The table lists the maximum zone-centre phonon frequency without LO shift and volume per atom of 10 crystals of three elements, calculated with r2SCAN in the unnamed plane-wave code.

```
crystal,"max. phonon at Γ, no LO shift (cm⁻¹)",volume per atom (Å³)
Pt2BC2 (I4/mmm),1545.4,10.577
ThNi2H2 (P6/mmm),1028.5,11.303
Na2NiO2 (Immm),614.8,12.132
HfSnO4 (I4_1md),787.7,12.364
W2MoSi6 (C2/m),454.3,13.398
ZrVMo2 (P2/m),268.8,16.399
ZrHfS4 (P-4m2),386.5,20.632
Cs2ZrF6 (Fm-3m),574.7,21.890
Cd2TeS (P4/mmm),168.2,24.393
Cd2SeS (R3m),288.2,27.082
```

The largest volume per atom belongs to Cd2SeS, at 27.082 Å³, while Pt2BC2 has the smallest, at 10.577 Å³. Crystals with a larger volume per atom mostly have a lower maximum zone-centre phonon frequency without LO shift.

Cs2ZrF6 goes against this tendency: its volume per atom is larger than that of ZrVMo2 (21.890 Å³ against 16.399 Å³), yet its maximum zone-centre phonon frequency without LO shift is higher (574.7 cm⁻¹ against 268.8 cm⁻¹). For the 3 crystals that contain sulfur, the mean volume per atom comes to 24.036 Å³. The remaining crystals have a mean of 14.009 Å³.